The following table reports calculated values of the minimum direct gap and volume per atom for 15 crystals of three elements, obtained at the PBE level in VASP.

```
crystal	minimum direct gap (eV)	volume per atom (Å³)
SnPb4Se5 (R-3m)	0.235	29.6
Ge3Sn2Te5 (Cm)	0.537	30.3
NaBS2 (R3m)	0.582	18.0
HfSn2N4 (Pm)	0.655	16.7
NaBiS2 (I4_1/amd)	1.023	24.0
CdZnS2 (I-42d)	1.415	22.9
Y3InN4 (R-3m)	1.492	14.3
NaAgCl2 (P3m1)	1.977	22.6
ScBiO3 (P4mm)	2.165	14.9
MgZn3S4 (P3m1)	2.180	20.9
RbIO4 (F-43m)	2.368	25.6
KLiO (P6_3/mmc)	2.545	14.3
SiBi12O20 (I23)	2.710	16.4
YAl3O6 (Pm)	3.680	11.2
BaReH9 (P6_3/mmc)	3.851	10.5
```

BaReH9 has the smallest volume per atom in the table, 10.5 Å³, whereas that of Ge3Sn2Te5, 30.3 Å³, is the largest. The data suggest that the volume per atom is generally smaller in crystals whose minimum direct gap is larger. One departure from the trend concerns RbIO4 and HfSn2N4. Although the minimum direct gap of RbIO4 is larger, at 2.368 eV compared with 0.655 eV, its volume per atom is larger, 25.6 Å³ against 16.7 Å³. Those 3 crystals in the table that contain tin show a mean volume per atom of 25.5 Å³, the rest one of 18.0 Å³.